Calculated values of volume per atom, formation energy and density are reported here for 21 crystals of space group Amm2. They were obtained with Quantum ESPRESSO at the PBE level. The mean atomic mass is fixed by the chemical formula and is therefore not a result of the calculations.

```json
[
  {"crystal": "Al3BSb2As2", "volume per atom (Å³)": 23.9, "mean atomic mass (u)": 60.6, "formation energy (eV/atom)": -0.029, "density (g/cm³)": 4.21},
  {"crystal": "NbW2Mo3", "volume per atom (Å³)": 16.2, "mean atomic mass (u)": 124.7, "formation energy (eV/atom)": -0.045, "density (g/cm³)": 12.78},
  {"crystal": "Zr2SnPbH6", "volume per atom (Å³)": 12.5, "mean atomic mass (u)": 51.4, "formation energy (eV/atom)": -0.146, "density (g/cm³)": 6.85},
  {"crystal": "K4BiSbO5", "volume per atom (Å³)": 22.6, "mean atomic mass (u)": 51.6, "formation energy (eV/atom)": -1.317, "density (g/cm³)": 3.79},
  {"crystal": "LiTaO3", "volume per atom (Å³)": 12.5, "mean atomic mass (u)": 47.2, "formation energy (eV/atom)": -2.622, "density (g/cm³)": 6.28},
  {"crystal": "CaTi2PbSO5", "volume per atom (Å³)": 15.1, "mean atomic mass (u)": 45.5, "formation energy (eV/atom)": -2.451, "density (g/cm³)": 5.00},
  {"crystal": "Sr2HfTiO6", "volume per atom (Å³)": 13.4, "mean atomic mass (u)": 49.8, "formation energy (eV/atom)": -3.213, "density (g/cm³)": 6.17},
  {"crystal": "ZrHfSi4", "volume per atom (Å³)": 16.6, "mean atomic mass (u)": 63.7, "formation energy (eV/atom)": -0.613, "density (g/cm³)": 6.37},
  {"crystal": "CaZn3Se4", "volume per atom (Å³)": 27.7, "mean atomic mass (u)": 69.0, "formation energy (eV/atom)": -0.900, "density (g/cm³)": 4.14},
  {"crystal": "Ga3InSb4", "volume per atom (Å³)": 31.5, "mean atomic mass (u)": 101.4, "formation energy (eV/atom)": -0.137, "density (g/cm³)": 5.34},
  {"crystal": "GeSnO3", "volume per atom (Å³)": 13.9, "mean atomic mass (u)": 47.9, "formation energy (eV/atom)": -1.165, "density (g/cm³)": 5.71},
  {"crystal": "SrTi2PbO6", "volume per atom (Å³)": 13.7, "mean atomic mass (u)": 48.7, "formation energy (eV/atom)": -2.723, "density (g/cm³)": 5.92},
  {"crystal": "Ni2Pt4Si3", "volume per atom (Å³)": 13.6, "mean atomic mass (u)": 109.1, "formation energy (eV/atom)": -0.619, "density (g/cm³)": 13.29},
  {"crystal": "CsNbO3", "volume per atom (Å³)": 19.3, "mean atomic mass (u)": 54.8, "formation energy (eV/atom)": -2.419, "density (g/cm³)": 4.71},
  {"crystal": "Mn3Co3Ge2", "volume per atom (Å³)": 11.8, "mean atomic mass (u)": 60.9, "formation energy (eV/atom)": -0.048, "density (g/cm³)": 8.55},
  {"crystal": "Ta2NbCN2", "volume per atom (Å³)": 11.8, "mean atomic mass (u)": 82.5, "formation energy (eV/atom)": -0.913, "density (g/cm³)": 11.65},
  {"crystal": "Nb6Si2CN3", "volume per atom (Å³)": 13.2, "mean atomic mass (u)": 55.6, "formation energy (eV/atom)": -0.388, "density (g/cm³)": 7.02},
  {"crystal": "Pd2Pt4Si3", "volume per atom (Å³)": 14.7, "mean atomic mass (u)": 119.7, "formation energy (eV/atom)": -0.626, "density (g/cm³)": 13.53},
  {"crystal": "Ga3InAsP3", "volume per atom (Å³)": 22.9, "mean atomic mass (u)": 61.5, "formation energy (eV/atom)": -0.350, "density (g/cm³)": 4.46},
  {"crystal": "Nb6SiC2N3", "volume per atom (Å³)": 12.2, "mean atomic mass (u)": 54.3, "formation energy (eV/atom)": -0.519, "density (g/cm³)": 7.40},
  {"crystal": "BaSrRu2O6", "volume per atom (Å³)": 13.0, "mean atomic mass (u)": 52.3, "formation energy (eV/atom)": -1.697, "density (g/cm³)": 6.68}
]
```

As a rule, though not in every case, the volume per atom is smaller for crystals whose density is higher. A comparison of NbW2Mo3 and LiTaO3 runs against this tendency. NbW2Mo3 has the higher density of the two (12.78 g/cm³ against 6.28 g/cm³), while its volume per atom (16.2 Å³) is larger than that of LiTaO3 (12.5 Å³). The mean atomic mass is 124.7 u for NbW2Mo3 and 47.2 u for LiTaO3. This difference outweighs the larger volume per atom of NbW2Mo3, which is why NbW2Mo3 is the denser crystal, density being the ratio of mean atomic mass to volume per atom. Of the crystals listed, 3 contain antimony. Their density averages 4.45 g/cm³, whereas the remaining crystals average 7.58 g/cm³.